The unnamed code was used with HSE06 to calculate mean nearest-neighbour distance, band gap and surface energy. The calculations cover 14 films with (001) faces. The table below gives the results.

```json
[
  {"crystal": "LaBiO4(001)", "crystal structure": "C2/c", "film": "8.3 Å", "mean nearest-neighbour distance (Å)": 2.109, "band gap (eV)": 2.4, "surface energy (J/m²)": 0.957},
  {"crystal": "Mg4VO5(001)", "crystal structure": "I4/m", "film": "8.5 Å", "mean nearest-neighbour distance (Å)": 2.087, "band gap (eV)": 1.6, "surface energy (J/m²)": 1.014},
  {"crystal": "Sr3SiO(001)", "crystal structure": "Pnma", "film": "14.1 Å", "mean nearest-neighbour distance (Å)": 2.640, "band gap (eV)": 0.4, "surface energy (J/m²)": 0.600},
  {"crystal": "AlSiP3(001)", "crystal structure": "Pnma", "film": "6.1 Å", "mean nearest-neighbour distance (Å)": 2.263, "band gap (eV)": 1.9, "surface energy (J/m²)": 0.428},
  {"crystal": "BaTiS4(001)", "crystal structure": "C2/c", "film": "5.6 Å", "mean nearest-neighbour distance (Å)": 2.300, "band gap (eV)": 2.6, "surface energy (J/m²)": 0.189},
  {"crystal": "TaGaO4(001)", "crystal structure": "P2/c", "film": "9.9 Å", "mean nearest-neighbour distance (Å)": 1.889, "band gap (eV)": 4.6, "surface energy (J/m²)": 1.442},
  {"crystal": "Sr2NF(001)", "crystal structure": "Fd-3m", "film": "10.6 Å", "mean nearest-neighbour distance (Å)": 2.545, "band gap (eV)": 1.6, "surface energy (J/m²)": 0.491},
  {"crystal": "Ca2PN3(001)", "crystal structure": "Cmce", "film": "5.6 Å", "mean nearest-neighbour distance (Å)": 1.855, "band gap (eV)": 3.1, "surface energy (J/m²)": 1.203},
  {"crystal": "SrGeF6(001)", "crystal structure": "Fm-3m", "film": "12.6 Å", "mean nearest-neighbour distance (Å)": 1.867, "band gap (eV)": 8.2, "surface energy (J/m²)": 0.297},
  {"crystal": "Bi2SO2(001)", "crystal structure": "Pnnm", "film": "7.6 Å", "mean nearest-neighbour distance (Å)": 2.252, "band gap (eV)": 2.5, "surface energy (J/m²)": 0.445},
  {"crystal": "Nb2Cu3O8(001)", "crystal structure": "P-1", "film": "11.5 Å", "mean nearest-neighbour distance (Å)": 1.874, "band gap (eV)": 3.0, "surface energy (J/m²)": 0.840},
  {"crystal": "ScVO4(001)", "crystal structure": "I4_1/a", "film": "10.6 Å", "mean nearest-neighbour distance (Å)": 1.773, "band gap (eV)": 4.1, "surface energy (J/m²)": 0.518},
  {"crystal": "BaMoO4(001)", "crystal structure": "I4_1/a", "film": "6.3 Å", "mean nearest-neighbour distance (Å)": 1.914, "band gap (eV)": 5.7, "surface energy (J/m²)": 0.341},
  {"crystal": "Ag2SO3(001)", "crystal structure": "P2_1/c", "film": "14.1 Å", "mean nearest-neighbour distance (Å)": 1.774, "band gap (eV)": 3.7, "surface energy (J/m²)": 0.212}
]
```

The mean nearest-neighbour distance ranges from 1.773 Å for ScVO4(001) to 2.640 Å for Sr3SiO(001). Sorting by mean nearest-neighbour distance gives a rough picture of the band gap. Crystals with a larger mean nearest-neighbour distance mostly have a smaller band gap.

The tendency does not hold for every pair. For BaTiS4(001), the mean nearest-neighbour distance is larger than for Mg4VO5(001) (2.300 Å and 2.087 Å), but the band gap is larger (2.6 eV and 1.6 eV). A further exception concerns BaMoO4(001) and Ca2PN3(001). Of the two, BaMoO4(001) has the larger mean nearest-neighbour distance: 1.914 Å compared with 1.855 Å. Yet the band gap of BaMoO4(001) is larger than that of Ca2PN3(001): 5.7 eV compared with 3.1 eV.